# Table of elastic constant C13, transverse speed of sound and elastic constant C44 for crystals of space group P-6m2

For this report I calculated the elastic constant C13, transverse speed of sound and elastic constant C44 of 8 crystals of space group P-6m2 with PET-MAD-S 1.6, using UPET, and the results are collected in the table.

```
crystal     C13 (GPa)  transverse speed of sound (km/s)  C44 (GPa)
GaAg2Sn            56                               0.9        3.4
Ba2AuPtAs2         33                               1.9       28.0
Ba3SeS2            26                               2.2       23.7
HfWN2             132                               3.4      176.3
Hf2NbMoN4          97                               3.8      154.6
HfMo2N3           214                               3.9      223.4
Ti4AlSbC2          69                               4.2       94.0
Cr2CO             195                               5.1      209.9
```

At the top of the range for elastic constant C44 is HfMo2N3 with 223.4 GPa, and at the bottom is GaAg2Sn with 3.4 GPa. When I compared the elastic constant C13 with the elastic constant C44, a higher elastic constant C13 was most of the time linked to a higher elastic constant C44. An example that breaks the pattern is GaAg2Sn compared with Ba2AuPtAs2. Its elastic constant C13 (56 GPa) is higher than that of Ba2AuPtAs2 (33 GPa), and still its elastic constant C44 (3.4 GPa) is lower than the 28.0 GPa of Ba2AuPtAs2. The mean elastic constant C44 is 184.8 GPa among the 3 crystals that contain hafnium and 71.8 GPa among those that do not.

Calculations like these do not show whether all of these crystals can actually be made, and some of them exist only on paper.